Each row gives mean nearest-neighbour distance and formation energy for one of 6 crystals of space group I4/mmm that contain cobalt. The values come from MACE-MPA-0 calculations in MACE.

```
crystal    mean nearest-neighbour distance (Å)  formation energy (eV/atom)
ZrCo2Si2                                  2.37                      −0.812
Al2CoRu                                   2.54                      −0.641
Co4PdSi10                                 2.33                      −0.433
Mn3GaCo4                                  2.48                      −0.137
TaCo3                                     2.57                      −0.134
Co3Pd2                                    2.56                       0.053
```

Co3Pd2 and ZrCo2Si2 mark the two ends of the formation energy range. The value is 0.053 eV/atom for Co3Pd2 and −0.812 eV/atom for ZrCo2Si2. A higher formation energy tends to go with a larger mean nearest-neighbour distance. This is a tendency, not a strict rule. An exception: Co4PdSi10 has a higher formation energy than ZrCo2Si2 (−0.433 eV/atom against −0.812 eV/atom), yet its mean nearest-neighbour distance of 2.33 Å is smaller than the 2.37 Å of ZrCo2Si2.